The following values of band gaps for 20 crystals that contain sodium are calculated, not measured. The calculations used r2SCAN as implemented in GPAW 26.7.0. Before these calculations, the structures had been relaxed using PBEsol. The mean atomic mass given for each crystal follows from its formula alone.

```
crystal        structure  band gap (eV)  mean atomic mass (u)
NaBr           rock salt           5.02                  51.4
NaH            rock salt           4.41                  12.0
NaLiTaNbO6            R3           3.65                  40.0
K3NaCr2O8          P-3m1           3.26                  26.6
Na3CaYSe4          P-43m           3.10                  57.1
RbNaTe      half-Heusler           2.45                  78.7
RbNaLi2O2         Pmn2_1           2.09                  25.7
NaHgAs3O6             R3           2.04                  49.5
Na2AlGaO4          P-3m1           1.92                  25.8
NaMgAs            P4/nmm           1.70                  40.7
NaRhO2              R-3m           1.69                  39.5
NaS             P6_3/mmc           1.67                  27.5
Na2SnSe3             P-1           1.55                  66.9
RbNaLi2Se4         P-6m2           0.98                  54.8
NaLiCo2O4           Pmm2           0.24                  26.5
Na2MnCoAs2         P-4m2           0.00                  51.6
Na2GaBC2           P-6m2           0.00                  25.1
NaBi              P4/mmm           0.00                 116.0
NaYNi4Si2          P-6m2           0.00                  50.4
NaLaNi4Si2         P-6m2           0.00                  56.6
```

Within this set, the band gap and the mean atomic mass vary largely independently of each other.